Below are the calculated density and volume per atom of 14 crystals of space group Cmmm. The calculations used PBE as implemented in VASP. The mean atomic mass depends only on the formula of a crystal and is therefore not part of the calculated results.

```
crystal   density (g/cm³)  volume per atom (Å³)  mean atomic mass (u)
Zr2Br3Cl             4.94                  25.7                    76
AlO2                 2.32                  14.1                    20
Al3B2P               1.81                  20.4                    22
NaBe6C3              1.18                  16.0                    11
Nd3Si2I              3.58                  47.6                   103
CuH4                 1.90                  11.8                    14
Li3AgB5              2.74                  12.3                    20
HoGeF4               4.36                  19.9                    52
ScBSbP3              3.18                  23.5                    45
Si3N4                3.96                   8.4                    20
Be2H3O               1.97                   5.2                     6
SiB                  3.03                  10.7                    19
Be4Se3               4.12                  15.7                    39
Ti2Al3Ru             3.51                  21.9                    46
```

Of all the entries, Nd3Si2I reaches the largest volume per atom and Be2H3O the smallest, with 47.6 Å³ and 5.2 Å³ respectively. As a rule, though not without exceptions, the volume per atom is larger for crystals whose mean atomic mass is higher. The comparison of Si3N4 with NaBe6C3 runs against the tendency: the mean atomic mass of Si3N4 is higher (20 u against 11 u), whereas its volume per atom is smaller (8.4 Å³ against 16.0 Å³).